Below are bulk modulus and elastic constant C13 of 9 crystals that contain gold. All values come from PBEsol calculations run in the unnamed code.

```
crystal,bulk modulus (GPa),C13 (GPa)
ZnAu2GeTe4 (I-4),54.9,47.02
AlAuTe2 (I-42d),56.9,48.83
AlCd2AuSe4 (I-42m),59.9,52.79
Ga2Au (CdI2 type),81.3,81.56
AlAu (R-3m),116.8,120.91
AuSi (NiAs type),123.8,87.66
InAgAu2 (I-4m2),128.1,111.25
Ga2AgAuO4 (P-6m2),164.5,97.99
VAu3 (P4/mmm),167.6,149.81
```

The elastic constant C13 ranges from 47.02 GPa for ZnAu2GeTe4 to 149.81 GPa for VAu3. The bulk modulus and the elastic constant C13 tend to rise together, with some exceptions. Not every pair follows this. For Ga2AgAuO4 the bulk modulus is 164.5 GPa, for AlAu it is 116.8 GPa, yet the elastic constant C13 of Ga2AgAuO4, at 97.99 GPa, is lower than the 120.91 GPa of AlAu.